The mean nearest-neighbour distance and layer spacing of sheets that contain tellurium

For 20 sheets that contain tellurium, the mean nearest-neighbour distance and layer spacing were calculated with rVV10 using the unnamed plane-wave code, and the results are collected in the following table.

```json
[
  {"crystal": "GeBiTe3", "form": "2 layers", "mean nearest-neighbour distance (Å)": 2.73, "layer spacing (Å)": 7.23},
  {"crystal": "WMoTe3S", "form": "2 layers", "mean nearest-neighbour distance (Å)": 2.60, "layer spacing (Å)": 7.16},
  {"crystal": "CuTe", "form": "2 layers", "mean nearest-neighbour distance (Å)": 2.63, "layer spacing (Å)": 7.15},
  {"crystal": "ZrHfTeS3", "form": "5 layers", "mean nearest-neighbour distance (Å)": 2.63, "layer spacing (Å)": 6.28},
  {"crystal": "PbAs2Te2Se2", "form": "2 layers", "mean nearest-neighbour distance (Å)": 2.91, "layer spacing (Å)": 13.46},
  {"crystal": "MgSiTe3", "form": "3 layers", "mean nearest-neighbour distance (Å)": 2.82, "layer spacing (Å)": 10.31},
  {"crystal": "SnPbTeSe2", "form": "3 layers", "mean nearest-neighbour distance (Å)": 2.93, "layer spacing (Å)": 9.83},
  {"crystal": "GeSnBi4Te8", "form": "2 layers", "mean nearest-neighbour distance (Å)": 3.10, "layer spacing (Å)": 14.08},
  {"crystal": "SiSbTe3", "form": "4 layers", "mean nearest-neighbour distance (Å)": 2.64, "layer spacing (Å)": 7.09},
  {"crystal": "GaGeSbTe4", "form": "turned 180°, Te over Ga", "mean nearest-neighbour distance (Å)": 2.91, "layer spacing (Å)": 14.16},
  {"crystal": "SnSb2Te2Se2", "form": "2 layers", "mean nearest-neighbour distance (Å)": 2.98, "layer spacing (Å)": 13.94},
  {"crystal": "Zr2TiTe6", "form": "2 layers", "mean nearest-neighbour distance (Å)": 2.87, "layer spacing (Å)": 6.76},
  {"crystal": "MoTe4Br", "form": "2 layers", "mean nearest-neighbour distance (Å)": 2.81, "layer spacing (Å)": 6.70},
  {"crystal": "HfTiGe2Te8", "form": "2 layers", "mean nearest-neighbour distance (Å)": 2.77, "layer spacing (Å)": 8.11},
  {"crystal": "Cr2SiGeTe6", "form": "2 layers", "mean nearest-neighbour distance (Å)": 2.60, "layer spacing (Å)": 6.93},
  {"crystal": "Mo5Te2Se8", "form": "2 layers", "mean nearest-neighbour distance (Å)": 2.59, "layer spacing (Å)": 6.72},
  {"crystal": "CrTe2", "form": "3 layers", "mean nearest-neighbour distance (Å)": 2.72, "layer spacing (Å)": 6.26},
  {"crystal": "WTeSe", "form": "3 layers", "mean nearest-neighbour distance (Å)": 2.65, "layer spacing (Å)": 6.87},
  {"crystal": "CdPbTe2", "form": "2 layers", "mean nearest-neighbour distance (Å)": 2.93, "layer spacing (Å)": 8.57},
  {"crystal": "GeBi2Te3Se", "form": "parallel, Se over Te", "mean nearest-neighbour distance (Å)": 3.02, "layer spacing (Å)": 15.04}
]
```

Of all the entries, Mo5Te2Se8 shows the smallest mean nearest-neighbour distance and GeSnBi4Te8 the largest, with values of 2.59 Å and 3.10 Å respectively. The layer spacing and the mean nearest-neighbour distance tend to rise together: most crystals with a larger layer spacing also have a larger mean nearest-neighbour distance. The comparison of WMoTe3S with MoTe4Br runs against this pattern. Although WMoTe3S has a larger layer spacing (7.16 Å versus 6.70 Å), its mean nearest-neighbour distance of 2.60 Å is smaller than that of MoTe4Br (2.81 Å).